The table below gives the surface energy, mean nearest-neighbour distance and ionisation energy of 8 films that contain copper, all calculated with PBE in the unnamed plane-wave code.

```json
[
  {"crystal": "CuInS2(11-20)", "crystal structure": "P6_3/mmc", "film": "7.9 Å", "surface energy (J/m²)": 0.168, "mean nearest-neighbour distance (Å)": 2.254, "ionisation energy (eV)": 5.77},
  {"crystal": "GaCuS2(100)", "crystal structure": "Pmn2_1", "film": "7.5 Å", "surface energy (J/m²)": 0.281, "mean nearest-neighbour distance (Å)": 2.250, "ionisation energy (eV)": 5.34},
  {"crystal": "InCuSe2(110)", "crystal structure": "I-42d", "film": "6.2 Å", "surface energy (J/m²)": 0.302, "mean nearest-neighbour distance (Å)": 2.435, "ionisation energy (eV)": 5.15},
  {"crystal": "Cu2GeSe3(010)", "crystal structure": "Cc", "film": "17.9 Å", "surface energy (J/m²)": 0.333, "mean nearest-neighbour distance (Å)": 2.406, "ionisation energy (eV)": 4.78},
  {"crystal": "LiCuS(11-20)", "crystal structure": "P6_3/mmc", "film": "9.7 Å", "surface energy (J/m²)": 0.456, "mean nearest-neighbour distance (Å)": 2.305, "ionisation energy (eV)": 5.50},
  {"crystal": "InCuO2(11-20)", "crystal structure": "P3m1", "film": "5.2 Å", "surface energy (J/m²)": 0.601, "mean nearest-neighbour distance (Å)": 1.991, "ionisation energy (eV)": 4.65},
  {"crystal": "SrCu2O3(100)", "crystal structure": "Pmmn", "film": "4.0 Å", "surface energy (J/m²)": 0.809, "mean nearest-neighbour distance (Å)": 1.950, "ionisation energy (eV)": 4.49},
  {"crystal": "AlGaCu2O4(11-20)", "crystal structure": "P-3m1", "film": "4.4 Å", "surface energy (J/m²)": 1.116, "mean nearest-neighbour distance (Å)": 1.832, "ionisation energy (eV)": 4.71}
]
```

A higher ionisation energy generally goes with a lower surface energy in this table, with some exceptions. Compared with InCuSe2(110), LiCuS(11-20) has the higher ionisation energy (5.50 eV against 5.15 eV) and yet the higher surface energy (0.456 J/m² against 0.302 J/m²). The 3 crystals that contain sulfur have a mean ionisation energy of 5.54 eV, against 4.76 eV for the others.